Computed density, heat capacity at 300 K, Poisson's ratio and bulk modulus of some crystals of space group R3m that contain sulfur

Using UPET, the density, heat capacity at 300 K, Poisson's ratio and bulk modulus of 11 crystals of space group R3m that contain sulfur were calculated with PET-OMAD-S. The results are set out in the table below.

\begin{tabular}{lrrrr}
\hline
crystal & density (g/cm³) & isobaric heat capacity at 300 K (J/(K·mol of atoms)) & Poisson's ratio & bulk modulus (GPa) \\
\hline
NiS & 5.714 & 22.53 & 0.3091 & 143 \\
ZnBeS2 & 3.449 & 20.70 & 0.2757 & 84 \\
BeHgS2 & 5.942 & 21.59 & 0.3112 & 69 \\
CdZnS2 & 4.587 & 22.96 & 0.3392 & 66 \\
ZnHgS2 & 6.201 & 23.14 & 0.3447 & 65 \\
CdHgS2 & 6.258 & 23.38 & 0.3783 & 59 \\
Zn2TeS & 5.133 & 23.67 & 0.3098 & 58 \\
MgCdS2 & 3.529 & 22.67 & 0.3670 & 58 \\
MgHgS2 & 5.031 & 22.79 & 0.3767 & 57 \\
Cd2TeS & 5.459 & 24.00 & 0.3717 & 47 \\
GeSnSeS & 5.509 & 24.85 & 0.2615 & 46 \\
\hline
\end{tabular}

No crystal in the table exceeds GeSnSeS in heat capacity at 300 K, which reaches 24.85 J/(K·mol of atoms) there, and none falls below ZnBeS2, at 20.70 J/(K·mol of atoms). There is a tendency for bulk modulus and heat capacity at 300 K to run in opposite directions: a higher bulk modulus generally comes with a lower heat capacity at 300 K. Compare CdHgS2 with MgHgS2. The bulk modulus of CdHgS2 is 59 GPa, that of MgHgS2 57 GPa, and yet the heat capacity at 300 K of CdHgS2 (23.38 J/(K·mol of atoms)) is higher than that of MgHgS2 (22.79 J/(K·mol of atoms)).